# Calculated work function, surface energy and density of states near the Fermi level of films that contain hafnium

The table lists the work function, surface energy and density of states near the Fermi level of 9 films that contain hafnium, calculated with LDA in VASP.

| crystal | crystal structure | film | work function (eV) | surface energy (J/m²) | DOS within 0.2 eV of the Fermi level (states/eV per atom) |
|---|---|---|---|---|---|
| Hf4CN2(100) | I4/mmm | 11.2 Å | 3.23 | 2.01 | 0.5 |
| ZrHfC(100) | Pmn2_1 | 10.0 Å | 3.36 | 2.77 | 0.7 |
| HfC(110) | rock salt | 14.5 Å | 3.93 | 4.10 | 0.3 |
| HfTi5N6(100) | C2/m | 13.5 Å | 3.56 | 3.20 | 0.4 |
| HfWN2(11-20) | P-6m2 | 8.7 Å | 4.45 | 2.82 | 0.5 |
| HfTiC2(11-20) | R-3m | 4.7 Å | 4.06 | 4.08 | 0.5 |
| ZrHf2C3(001) | Immm | 14.6 Å | 3.94 | 4.08 | 0.3 |
| HfSi(100) | Pnma | 13.6 Å | 3.08 | 2.82 | 0.5 |
| Hf2Si(101) | I4/mcm | 4.0 Å | 3.89 | 2.43 | 0.9 |

Surface energy and density of states near the Fermi level tend to move in opposite directions, a higher surface energy mostly paired with a lower density of states near the Fermi level. ZrHfC(100) and Hf4CN2(100) run against this: ZrHfC(100) has the higher surface energy (2.77 J/m² against 2.01 J/m²), yet its density of states near the Fermi level is higher (0.7 states/eV per atom against 0.5 states/eV per atom). HfC(110) has the highest surface energy, 4.10 J/m², and Hf4CN2(100) the lowest, 2.01 J/m². For the 3 crystals that contain nitrogen, the mean surface energy is 2.68 J/m². For the rest it is 3.38 J/m².